Calculated with RPBE in SIESTA 5.4.2, the effective hole mass and band gap of 8 crystals of two elements are summarized in the following table. Structural relaxation had been carried out beforehand with PBE.

```
crystal,structure,hole mass (mₑ),band gap (eV)
Si3Ge,Cm,0.3,0.415
Si7Ge3,Cm,0.2,0.534
Si7Ge3,R3m,0.2,0.655
Hf3N4,I-43d,0.5,1.034
Ta2O5,Pmm2,1.8,1.922
Ta2O5,Cmmm,2.2,2.082
ZrO2,fluorite,0.7,3.314
Si3N4,P31c,1.4,4.654
```

With few exceptions, the effective hole mass is larger where the band gap is larger. Exceptions do occur. ZrO2 has a larger band gap than Ta2O5 (Pmm2) (3.314 eV against 1.922 eV), yet its effective hole mass is smaller (0.7 mₑ against 1.8 mₑ).